Calculated Fermi velocity and maximum atomic spin moment are given below for 14 crystals of space group P4/mmm. All values were obtained with PBE using Quantum ESPRESSO 7.5. These calculations start from structures that had already been relaxed with PBEsol.

| crystal | mean Fermi velocity (×10⁵ m/s) | max. spin moment of an atom (μB) |
|---|---|---|
| Ti2CoMo | 2.95 | 0.487 |
| TiVFe2 | 2.52 | 0.564 |
| In2CoCu | 6.07 | 0.731 |
| V2FeRu | 2.27 | 1.374 |
| ZnCo2Ni | 2.40 | 1.537 |
| CoPt | 3.96 | 1.936 |
| TiCrN2 | 5.34 | 2.072 |
| HfCrN2 | 6.09 | 2.406 |
| Fe3Co | 3.63 | 2.605 |
| Mn2FeNi | 2.36 | 2.763 |
| FePt | 5.32 | 2.942 |
| Mn2ZnNi | 3.19 | 3.141 |
| FeNiPt2 | 3.71 | 3.182 |
| FeCoO2 | 1.41 | 3.527 |

Within this set, the maximum atomic spin moment and the Fermi velocity vary largely independently of each other. The maximum atomic spin moment ranges from 0.487 μB for Ti2CoMo to 3.527 μB for FeCoO2. Splitting the table, the 3 crystals that contain titanium give a mean maximum atomic spin moment of 1.041 μB, while the others give 2.377 μB.